# Poisson's ratio and elastic constant C13 for a set of crystals that contain niobium

The data cover 11 crystals that contain niobium. For each one the table gives the Poisson's ratio and elastic constant C13. We calculated them with PET-OMat-S, using UPET 0.3.1.

| crystal | structure | Poisson's ratio | C13 (GPa) |
|---|---|---|---|
| HfTiNbN3 | P3m1 | 0.293 | 212.5 |
| TiNb4Ru5 | P4/mmm | 0.373 | 184.2 |
| NbCo6Mo | P4/mmm | 0.270 | 161.5 |
| NbWSi | P-62m | 0.287 | 160.4 |
| TiNb2Mo3 | P4/mmm | 0.437 | 145.6 |
| Ta2NbC3 | P-62m | 0.281 | 145.5 |
| NbMo3 | P4/mmm | 0.326 | 145.5 |
| Ti4NbN5 | I4/m | 0.269 | 145.1 |
| NbCr2MoN2 | P4mm | 0.295 | 143.7 |
| TaNbMoP3 | P3m1 | 0.237 | 141.1 |
| Ti2Nb3N5 | I4/mmm | 0.314 | 138.5 |

Knowing the Poisson's ratio of a crystal here does not help predict its elastic constant C13. HfTiNbN3 has the highest elastic constant C13 in the table, 212.5 GPa. Ti2Nb3N5 has the lowest elastic constant C13, 138.5 GPa. HfTiNbN3 and NbCr2MoN2 are close in Poisson's ratio, with 0.293 and 0.295. Still, their values of elastic constant C13 are far apart, 212.5 GPa and 143.7 GPa.